The volume per atom, density and formation energy shown here were calculated for 6 crystals of space group Pmmm with VASP at the PBE level. Mean atomic mass follows from the formula alone and is not a result of the calculations.

```
crystal	volume per atom (Å³)	mean atomic mass (u)	density (g/cm³)	formation energy (eV/atom)
HfVSi2	15.33	71	7.736	-0.311
CsNaCd8Sb6	32.03	112	5.785	-0.140
Pd5Pt	15.32	121	13.135	-0.010
ZrHf3AsC3	14.51	92	10.555	-0.787
Si3GeO8	8.46	24	4.659	-2.337
CrW3O12	13.58	50	6.082	-1.889
```

A higher formation energy tends to come with a higher mean atomic mass. HfVSi2 and ZrHf3AsC3 go against this. HfVSi2 has the higher formation energy (-0.311 eV/atom against -0.787 eV/atom), yet its mean atomic mass, 71 u, is lower than that of ZrHf3AsC3, 92 u.